### Table of elastic constant C12 and lattice parameter a for crystals of the CsCl type

For 12 crystals of the CsCl type, elastic constant C12 and lattice parameter a were calculated with PET-OMat-S in UPET and are tabulated below. Only the mean atomic mass is not a calculated quantity, as it is set by the formula.

```
crystal  C12 (GPa)  a (Å)  mean atomic mass (u)
YCu             49   3.47                 76.23
LiAu            65   3.12                101.95
ZnCu           111   2.96                 64.46
NiGe           125   2.97                 65.66
PtGe           132   3.19                133.86
AlNi           134   2.89                 42.84
TiOs           143   3.10                119.05
TaNb           153   3.32                136.93
BeNi           157   2.60                 33.85
ZrPt           157   3.36                143.15
NbCu           171   3.13                 78.23
PtSi           186   3.07                111.58
```

Of all entries, PtSi has the highest elastic constant C12, at 186 GPa, and YCu the lowest, at 49 GPa. No clear link between the elastic constant C12 and the mean atomic mass appears here. Averaged over the 3 crystals that contain platinum, the elastic constant C12 is 158 GPa. For the rest it is 123 GPa. PtGe and AlNi have nearly the same elastic constant C12 (132 GPa, 134 GPa) but clearly different mean atomic masses (133.86 u, 42.84 u).